The table below gives the surface energy and minimum direct gap for 6 films that contain aluminium. All values were obtained from r2SCAN+rVV10 calculations carried out in the unnamed plane-wave code.

| crystal | crystal structure | film | surface energy (J/m²) | minimum direct gap (eV) |
|---|---|---|---|---|
| Cs3AlF6(110) | Fm-3m | 9.8 Å | 0.423 | 5.7 |
| AlInCu2O4(10-10) | P-3m1 | 10.8 Å | 0.788 | 1.1 |
| Al4SbAsP2(11-20) | R3m | 10.0 Å | 0.874 | 1.1 |
| Al2PN(11-20) | P3m1 | 5.2 Å | 0.927 | 2.0 |
| AlInO3(10-10) | P6_3/mmc | 8.5 Å | 1.343 | 2.1 |
| ScAlN2(010) | Pna2_1 | 10.3 Å | 2.088 | 3.0 |

No systematic correlation between the surface energy and the minimum direct gap is apparent in these data. The highest surface energy in the table belongs to ScAlN2(010) (2.088 J/m²) and the lowest surface energy to Cs3AlF6(110) (0.423 J/m²).